This entry collects maximum atomic spin moment, density of states near the Fermi level and surface energy of 7 films with (11-20) faces. We calculated everything with PBEsol, using GPAW 26.7.0.

| crystal | crystal structure | film | max. spin moment of an atom (μB) | DOS within 0.2 eV of the Fermi level (states/eV per atom) | surface energy (J/m²) |
|---|---|---|---|---|---|
| NiPd(11-20) | R-3m | 6.6 Å | 0.91 | 1.602 | 2.071 |
| CoAg(11-20) | WC type | 6.7 Å | 1.79 | 1.144 | 1.339 |
| FePt(11-20) | R-3m | 9.4 Å | 2.99 | 0.898 | 2.300 |
| AlCo(11-20) | WC type | 8.1 Å | 1.05 | 0.828 | 2.222 |
| CaMn2Sb2(11-20) | P-3m1 | 6.3 Å | 2.85 | 0.681 | 0.661 |
| MnPdTe2(11-20) | P-3m1 | 4.1 Å | 3.34 | 0.645 | 0.380 |
| MnZnO2(11-20) | P-6m2 | 7.1 Å | 4.28 | 0.148 | 0.872 |

Roughly speaking, maximum atomic spin moment runs against density of states near the Fermi level: a higher density of states near the Fermi level mostly goes with a smaller maximum atomic spin moment. Compare CoAg(11-20) with AlCo(11-20): density of states near the Fermi level is 1.144 states/eV per atom and 0.828 states/eV per atom, maximum atomic spin moment is 1.79 μB and 1.05 μB. So CoAg(11-20) has the higher density of states near the Fermi level but the larger maximum atomic spin moment. NiPd(11-20) comes out with the highest density of states near the Fermi level, 1.602 states/eV per atom. The lowest density of states near the Fermi level belongs to MnZnO2(11-20), at 0.148 states/eV per atom. On average, the density of states near the Fermi level is 0.491 states/eV per atom for the 3 crystals that contain manganese and 1.118 states/eV per atom for the others.